We ran PBE calculations in VASP on 6 crystals of space group P2_1/m, and what you see in the table are the resulting formation energy and effective hole mass. The mean atomic mass isn't something we calculated. It follows directly from the formula.

```
crystal        mean atomic mass (u)  formation energy (eV/atom)  hole mass (mₑ)
RbGeI3                        107.8                      -0.911           1.010
Ga2AsP                         61.3                      -0.244           0.129
Al2AsP                         40.0                      -0.279           0.263
Li2TaNbGe2O10                  37.1                      -2.298           2.586
MgGeO2                         32.2                      -1.753           1.071
BeAl2O4                        18.1                      -2.916           2.391
```

A crystal with a higher formation energy here usually has a smaller effective hole mass, though it isn't a strict rule. Against the trend, Li2TaNbGe2O10 has a higher formation energy than BeAl2O4, -2.298 eV/atom against -2.916 eV/atom, and an effective hole mass that is larger, 2.586 mₑ against 2.391 mₑ.